**Calculated effective hole mass and static permittivity of crystals that contain magnesium**

Here we report calculated effective hole mass and static permittivity for 15 crystals that contain magnesium. All values come from PBEsol calculations run in VASP.

```
crystal              hole mass (mₑ)  static relative permittivity
CaMg3Se4 (Pm-3m)               0.32                         20.21
Mg5Se4S (Immm)                 0.56                         17.35
MgZnO2 (P4/mmm)                0.74                         16.10
MgHfB2O6 (R-3)                 2.09                         11.56
MgSe2 (Pa-3)                   0.71                         11.35
MgHF (half-Heusler)            0.84                         10.98
Mg4AsBr4Cl (P-6)               1.85                         10.95
MgZnAl4S8 (F-43m)              0.69                         10.81
MgAl2S4 (spinel)               0.80                         10.43
MgCdF4 (P4/mmm)                2.04                         10.34
Mg2Cd2Te3Se (C2)               0.29                          9.43
Mg3HgS4 (P-4m2)                0.63                          9.14
Mg3Zn2CdS6 (C2)                0.58                          7.89
Mg6TeSe5 (P31m)                0.54                          7.53
MgSiO3 (C2/c)                  3.32                          6.78
```

Comparing the static permittivity with the effective hole mass, no clear trend emerges across these crystals. The static permittivity is highest for CaMg3Se4 (20.21) and lowest for MgSiO3 (6.78).